### Crystals that contain oxygen: calculated effective hole mass and maximum atomic spin moment

The table below summarises the effective hole mass and maximum atomic spin moment of 10 crystals that contain oxygen. All values were obtained from r2SCAN+rVV10 calculations performed in the unnamed code. The crystal structures had previously been relaxed with PBEsol.

```
crystal,hole mass (mₑ),max. spin moment of an atom (μB)
MnCdC2O6 (R-3),3.6,4.231
MnCoC2O6 (R-3),3.6,4.207
Nb2Mn2O7 (C2/m),1.6,4.033
NbVMn2O7 (Cm),1.3,3.922
La2Mn2O7 (Fd-3m),2.2,2.603
Y2Mn2O7 (Fd-3m),1.8,2.564
Lu2Mn2O7 (Fd-3m),1.6,2.559
Mn2Sb2O7 (Fd-3m),4.2,2.488
MgCoO2 (Pmn2_1),3.4,2.415
Sr2VGeO6 (P-3m1),2.2,0.786
```

The effective hole mass and the maximum atomic spin moment do not appear to be related in any systematic way here. Mn2Sb2O7 shows the largest effective hole mass of the set (4.2 mₑ). At the other end lies NbVMn2O7, with 1.3 mₑ.